# Calculated minimum direct gaps of crystals of space group P3m1 that contain sulfur

We calculate the minimum direct gaps of 8 crystals of space group P3m1 that contain sulfur. We use revTPSS and run the calculations in VASP. The table below shows the results. Before these calculations we relax all structures with PBEsol. Mean atomic mass is a property of the formula. It is not an output of the calculations.

```
crystal    mean atomic mass (u)  minimum direct gap (eV)
MgPb2SeS2                 96.97                     1.62
Cd2SeS                    83.96                     0.96
ZnCd5S6                   68.32                     1.40
MgCd2SeS2                 65.37                     1.28
Zn2SeS                    60.45                     1.77
MgCdS2                    50.21                     2.17
MgZn2SeS2                 49.69                     2.01
ZnS                       48.72                     2.37
```

As a rule, a higher mean atomic mass comes with a smaller minimum direct gap. The rule is a tendency, not a law. An exception is MgPb2SeS2 against MgCd2SeS2: MgPb2SeS2 has the higher mean atomic mass of the two (96.97 u against 65.37 u), yet its minimum direct gap of 1.62 eV is larger than that of MgCd2SeS2 (1.28 eV). The mean minimum direct gap is 1.45 eV for the 4 crystals that contain cadmium and 1.94 eV for all others.